Calculated values of the change in volume per atom, distance to the site's neighbours and maximum gap near the Fermi level are reported here for 12 point defects in crystals that contain sulfur. All calculations used r2SCAN+D3(BJ) as implemented in VASP.

```
crystal     crystal structure                      defect  change in volume (%)  mean distance to neighbours (Å)  max. gap near the Fermi level (eV)
GeSnS4                   P3m1                      25% Cl                  5.15                            2.676                               0.330
TiS3                   P2_1/m                      25% Sc                  3.29                            2.631                               0.493
Ga2SeS                    R3m  Sb-doped, cell of 28 atoms                  1.70                            2.589                               1.092
SiS2                CdI2 type  Ga-doped, cell of 27 atoms                  0.99                            2.407                               1.547
WMoS4                    Pmmn                      25% Al                  0.98                            2.396                               0.509
Mo4Se5S3                 P3m1   W-doped, cell of 36 atoms                  0.04                            2.466                               0.286
SbSI                     Pnma  Ge-doped, cell of 24 atoms                 -0.33                            2.369                               1.069
ZrHf2Se4S2                 Cm  Cl-doped, cell of 27 atoms                 -0.74                            2.697                               1.008
Mo2SeS3                P2_1/m                     16.7% P                 -1.06                            2.392                               0.229
HfSeS                    P3m1  Ga-doped, cell of 24 atoms                 -1.08                            2.562                               0.263
SnS2                     R-3m  Ir-doped, cell of 36 atoms                 -1.85                            2.389                               1.190
PtSn2S6                  C2/m   P-doped, cell of 27 atoms                 -2.15                            2.490                               0.984
```

Comparing distance to the site's neighbours with maximum gap near the Fermi level across the table reveals no clear trend.